Crystals that contain indium: mean nearest-neighbour distance, transverse speed of sound and Poisson's ratio

The table lists the mean nearest-neighbour distance, transverse speed of sound and Poisson's ratio of 9 crystals that contain indium, calculated with GFN1-xTB in tblite 0.8.0.

| crystal | structure | mean nearest-neighbour distance (Å) | transverse speed of sound (km/s) | Poisson's ratio |
|---|---|---|---|---|
| AlGaIn2P4 | Cm | 2.44 | 2.853 | 0.305 |
| Al2In3P5 | Imm2 | 2.43 | 2.794 | 0.313 |
| AlGaIn2P4 | P-4m2 | 2.45 | 2.784 | 0.315 |
| Al2In3P5 | I-4m2 | 2.49 | 2.726 | 0.323 |
| Ga2In2AsP3 | Cmm2 | 2.46 | 2.471 | 0.322 |
| In4AsP3 | Amm2 | 2.59 | 2.137 | 0.344 |
| In5As3P2 | R3m | 2.60 | 1.825 | 0.365 |
| In3As2P | C222 | 2.60 | 1.779 | 0.368 |
| In7As5P2 | R3m | 2.61 | 1.744 | 0.369 |

The Poisson's ratio and the mean nearest-neighbour distance tend to rise together. Compare Al2In3P5 (Imm2) with AlGaIn2P4 (Cm): the Poisson's ratio is 0.313 and 0.305, so Al2In3P5 (Imm2) has the higher Poisson's ratio. The mean nearest-neighbour distance of Al2In3P5 (Imm2) (2.43 Å) is nevertheless smaller than that of AlGaIn2P4 (Cm) (2.44 Å). In the table, In7As5P2 has the largest mean nearest-neighbour distance, at 2.61 Å, and Al2In3P5 (Imm2) has the smallest mean nearest-neighbour distance, at 2.43 Å.